## A table of crystals that contain aluminium with their Poisson's ratio and effective hole mass

The table below lists the Poisson's ratio and effective hole mass of 9 crystals that contain aluminium, all calculated with r2SCAN+D3(BJ) in VASP.

| crystal | structure | Poisson's ratio | hole mass (mₑ) |
|---|---|---|---|
| AlIn3Se4 | Cm | 0.259 | 0.30 |
| Al4SbAs3 | P-43m | 0.259 | 0.24 |
| AlAs | zinc blende | 0.258 | 0.27 |
| AlGaIn2Te4 | P3m1 | 0.255 | 0.28 |
| Al3InSe4 | Cm | 0.250 | 0.43 |
| Al4TeSeS2 | P3m1 | 0.243 | 0.31 |
| AlSiPS | P3m1 | 0.243 | 0.55 |
| AlSnPS | P3m1 | 0.242 | 0.42 |
| AlGePS | P3m1 | 0.238 | 0.45 |

The series AlSiPS 0.243, AlGePS 0.238, AlSnPS 0.242 changes only one element, moving down a group, but the Poisson's ratio neither rises nor falls throughout. In most rows, the effective hole mass is smaller when the Poisson's ratio is higher. This is a tendency rather than a strict rule. An exception appears with AlIn3Se4 and AlAs. Although AlIn3Se4 has the higher Poisson's ratio (0.259 against 0.258), its effective hole mass of 0.30 mₑ is larger than the 0.27 mₑ of AlAs. The mean Poisson's ratio is 0.241 for the 4 crystals that contain sulfur and 0.256 for those that do not.